## Substitution energy and maximum gap near the Fermi level for a set of point defects in crystals that contain oxygen

This table covers 10 point defects in crystals that contain oxygen. Its columns show the substitution energy and maximum gap near the Fermi level. Each value is the result of a calculation with SOGGA, done in VASP 6.6.1.

```
crystal	crystal structure	defect	substitution energy (eV)	max. gap near the Fermi level (eV)
Zn4GeSnO8	F-43m	Al-doped, cell of 28 atoms	-3.0	0.70
MgMoO4	P2/c	Ta-doped, cell of 24 atoms	-0.6	2.59
CuScO2	P6_3/mmc	Hf-doped, cell of 32 atoms	1.5	2.17
CaV2O6	C2/m	S-doped, cell of 54 atoms	2.8	2.05
Bi2SeO2	I4/mmm	Au-doped, cell of 25 atoms	2.9	0.52
MgO2	Pa-3	B-doped, cell of 48 atoms	3.6	2.11
GeO2	P4_2/mnm	Pb-doped, cell of 24 atoms	3.9	0.95
SrTiO3	I4/mcm	C-doped, cell of 40 atoms	8.8	0.66
ZrO2	P2_1/c	Ni-doped, cell of 24 atoms	10.1	2.36
HfSiO4	I4_1/amd	Pd-doped, cell of 48 atoms	12.7	3.58
```

At the top for substitution energy stands Pd-doped HfSiO4, with 12.7 eV. At the bottom stands Al-doped Zn4GeSnO8, with −3.0 eV. Does the maximum gap near the Fermi level follow the substitution energy here? Not in any clear way.